# Minimum direct gaps of crystals of space group Pm

We ran LDA calculations in SIESTA on 12 crystals of space group Pm, and the table shows the resulting minimum direct gaps. Structure relaxation was done separately with r2SCAN before the calculations shown here. While the other values are calculated, the mean atomic mass is read off from the composition given by the formula.

\begin{tabular}{lrr}
\hline
crystal & minimum direct gap (eV) & mean atomic mass (u) \\
\hline
CsRbGe2Br6 & 3.2 & 84.31 \\
CsKGe2Br6 & 3.1 & 79.67 \\
Mg3Zn5S8 & 2.4 & 41.02 \\
Ga7BN8 & 2.4 & 38.18 \\
ScAl3B4N8 & 2.3 & 17.57 \\
Sc2Al3B3N8 & 2.1 & 19.71 \\
ScAl3In4N8 & 1.2 & 43.58 \\
Zn7HgTe8 & 0.7 & 104.94 \\
Ag6AsPS8 & 0.6 & 63.10 \\
Ga7BAs8 & 0.4 & 68.64 \\
Si7Ge & 0.4 & 33.65 \\
Zn3Cd3Te4S2 & 0.1 & 92.32 \\
\hline
\end{tabular}

The minimum direct gap ranges from 0.1 eV for Zn3Cd3Te4S2 up to 3.2 eV for CsRbGe2Br6. Knowing the mean atomic mass of a crystal here does not tell you much about its minimum direct gap, since the two are not related in any obvious way.